**Elastic constant C33, maximum zone-centre phonon frequency without LO shift, effective electron mass and heat capacity at 300 K of crystals of space group R-3m**

Below are elastic constant C33, maximum zone-centre phonon frequency without LO shift, effective electron mass and heat capacity at 300 K of 11 crystals of space group R-3m. All values come from PBEsol calculations in VASP.

| crystal | C33 (GPa) | max. phonon at Γ, no LO shift (cm⁻¹) | electron mass (mₑ) | isobaric heat capacity at 300 K (J/(K·mol of atoms)) |
|---|---|---|---|---|
| CdPb3Se4 | 80.57 | 152.8 | 0.12 | 25.41 |
| NaBiSe2 | 50.31 | 166.9 | 0.16 | 25.00 |
| LiBiSe2 | 60.75 | 230.1 | 0.17 | 24.98 |
| AgBiS2 | 87.58 | 250.6 | 0.26 | 24.97 |
| LiYTe2 | 56.96 | 224.3 | 0.36 | 24.83 |
| K4ZnP2 | 45.58 | 412.4 | 0.27 | 24.52 |
| KLaS2 | 56.40 | 238.1 | 0.66 | 24.14 |
| KLaO2 | 94.86 | 413.1 | 0.82 | 22.89 |
| YScIn2N4 | 327.90 | 578.3 | 0.37 | 20.86 |
| ZnGeN2 | 419.91 | 626.2 | 0.43 | 20.34 |
| InCuO2 | 336.72 | 655.6 | 0.49 | 20.22 |

Where the elastic constant C33 is higher, the maximum zone-centre phonon frequency without LO shift is mostly higher as well. The trend does not hold for CdPb3Se4 and K4ZnP2. With 80.57 GPa against 45.58 GPa, the elastic constant C33 of CdPb3Se4 is higher, while its maximum zone-centre phonon frequency without LO shift, 152.8 cm⁻¹ against 412.4 cm⁻¹, is lower. The elastic constant C33 ranges from 45.58 GPa for K4ZnP2 to 419.91 GPa for ZnGeN2.